### Computed distance to the site's neighbours, substitution energy and density of states near the Fermi level for a set of point defects in crystals that contain silicon

Each of the 10 point defects in crystals that contain silicon in the table has its distance to the site's neighbours, substitution energy and density of states near the Fermi level from a calculation with PBE, run in GPAW.

| crystal | crystal structure | defect | mean distance to neighbours (Å) | substitution energy (eV) | DOS within 0.4 eV of the Fermi level (states/eV per atom) |
|---|---|---|---|---|---|
| SiGe4C5 | Cm | Al-doped, cell of 30 atoms | 2.013 | -0.38 | 0.07 |
| SiGe2Sn | R3m | Al-doped, cell of 28 atoms | 2.537 | -0.22 | 0.13 |
| SiGe3Sn2 | P3m1 | Sb-doped, cell of 24 atoms | 2.699 | 0.41 | 0.16 |
| Si4Ge3C | P-43m | Mg-doped, cell of 32 atoms | 2.152 | 0.15 | 0.20 |
| Si2Ge3Sn | P3m1 | S-doped, cell of 24 atoms | 2.655 | 0.34 | 0.22 |
| Co3NiSi8 | Pmmm | Fe-doped, cell of 24 atoms | 2.321 | 0.57 | 0.33 |
| TaSiC2 | R3m | Al-doped, cell of 28 atoms | 2.067 | -0.43 | 0.33 |
| CuSi2P3 | P3m1 | As-doped, cell of 24 atoms | 2.432 | 0.35 | 0.37 |
| ScVSi2S2 | P4mm | Cr-doped, cell of 24 atoms | 2.601 | 1.06 | 0.41 |
| Ti2SiGe | Pmmm | In-doped, cell of 32 atoms | 2.889 | 1.13 | 0.68 |

The substitution energy ranges from -0.43 eV for Al-doped TaSiC2 to 1.13 eV for In-doped Ti2SiGe. Crystals with a higher substitution energy mostly have a larger distance to the site's neighbours as well.

The tendency does not hold for Fe-doped Co3NiSi8 and S-doped Si2Ge3Sn. The substitution energy of Fe-doped Co3NiSi8 is higher (0.57 eV against 0.34 eV), but its distance to the site's neighbours is smaller (2.321 Å against 2.655 Å). The trend also fails for Cr-doped ScVSi2S2 relative to Sb-doped SiGe3Sn2. Although its substitution energy is higher (1.06 eV versus 0.41 eV), Cr-doped ScVSi2S2 has a distance to the site's neighbours of 2.601 Å, which is smaller than the 2.699 Å of Sb-doped SiGe3Sn2. The 3 crystals that contain carbon have a mean substitution energy of -0.22 eV, the others one of 0.52 eV. The energies below are for neutral defects, measured against the pure elements as the source and sink of atoms.